**Results for crystals of space group F-43m: formation energy, net spin moment per atom and volume per atom**

This table holds calculated formation energy, net spin moment per atom and volume per atom for 12 crystals of space group F-43m. The calculations were done in VASP 6.6.1 at the PBE level. The mean atomic mass in the table is not a result of the calculations. It follows directly from the formula.

```
crystal      formation energy (eV/atom)  mean atomic mass (u)  net moment per atom (μB)  volume per atom (Å³)
Hf4NiIr                          -0.561                 160.8                     0.000                 18.77
TiCoPtMo                         -0.244                  99.5                     0.178                 14.21
TaCo4Mo                          -0.085                  85.4                     0.269                 12.33
GaMo4Se8                         -0.586                  83.5                     0.072                 20.94
TiNi4W                           -0.133                  77.7                     0.305                 12.43
Sc4MnPb                          -0.131                  73.7                     0.053                 22.63
Ni3Cu2Pd5C2                       0.284                  71.6                     0.145                 12.08
MnAlCoSn                          0.159                  64.9                     1.077                 15.21
Cr4Ga13Si4                       -0.071                  58.4                     0.097                 15.87
ZnFeCoSi                          0.025                  52.1                     0.909                 12.05
Fe22WB6                          -0.192                  50.9                     1.451                 10.23
Cr4Al13Si4                       -0.180                  32.0                     0.078                 15.43
```

Of the crystals in the table, Fe22WB6 has the largest net spin moment per atom (1.451 μB) and Hf4NiIr the smallest (0.000 μB). As a rule, the net spin moment per atom is smaller where the volume per atom is larger, though the rule is not strict.

One exception is MnAlCoSn. Its volume per atom is larger than that of Ni3Cu2Pd5C2 (15.21 Å³ against 12.08 Å³), and still its net spin moment per atom, at 1.077 μB, is larger than that of Ni3Cu2Pd5C2, at 0.145 μB. The volume per atom hardly differs between Ni3Cu2Pd5C2 (12.08 Å³) and ZnFeCoSi (12.05 Å³), while the net spin moment per atom does: 0.145 μB for Ni3Cu2Pd5C2, 0.909 μB for ZnFeCoSi. These calculations say nothing about whether all of the crystals can be made, and several of them exist only on paper.